Crystals of space group P6_3/mcm that contain tin, calculated longitudinal speed of sound, lattice parameter a and elastic constant C33

The following table contains calculated values of the longitudinal speed of sound, lattice parameter a and elastic constant C33 for 6 crystals of space group P6_3/mcm that contain tin. The calculations were carried out in UPET 0.3.1 with PET-OMat-S.

```
crystal   longitudinal speed of sound (km/s)  a (Å)  C33 (GPa)
Zr5Sn3                                 4.719   8.55        188
Zr5AuSn3                               4.672   8.77        181
Lu5Sn3                                 3.739   8.77        120
Mn5Sn3                                 3.636   7.80        126
La5Sn3                                 3.371   9.57         50
Th5Sn3                                 3.328   9.44        123
```

A larger lattice parameter a tends to go with a lower elastic constant C33 in this table. An exception is found in Zr5Sn3 and Mn5Sn3: Zr5Sn3 has the larger lattice parameter a of the two (8.55 Å against 7.80 Å), yet its elastic constant C33 is higher than that of Mn5Sn3 (188 GPa against 126 GPa). In this set, the lattice parameter a is largest for La5Sn3 and smallest for Mn5Sn3, with values of 9.57 Å and 7.80 Å.